A comparison of electron affinity, band gap and surface energy across films that contain aluminium

For 6 films that contain aluminium, the electron affinity, band gap and surface energy were calculated with r2SCAN, using GPAW 26.7.0, and the results are collected in the following table.

```
crystal          crystal structure    film  electron affinity (eV)  band gap (eV)  surface energy (J/m²)
AlInBSb3(010)                   Cm   8.3 Å                   4.332            0.5                  0.498
Al2InPN2(11-20)               P3m1   5.2 Å                   4.430            0.8                  1.100
AlGa2Sb2As(010)               Imm2   8.6 Å                   3.937            1.0                  0.608
AlGaInAs3(010)                Imm2   8.2 Å                   3.943            1.3                  0.693
AlAs(10-10)               wurtzite  14.0 Å                   3.753            1.8                  0.760
Al2InAs3(11-20)               P3m1   4.1 Å                   3.567            2.2                  0.584
```

The electron affinity and the band gap move in opposite directions in most cases, though not in every pair of crystals. Al2InPN2(11-20) departs from this trend. Its electron affinity is larger than that of AlInBSb3(010) (4.430 eV against 4.332 eV), yet its band gap is larger (0.8 eV against 0.5 eV). The electron affinity ranges from 3.567 eV for Al2InAs3(11-20) to 4.430 eV for Al2InPN2(11-20).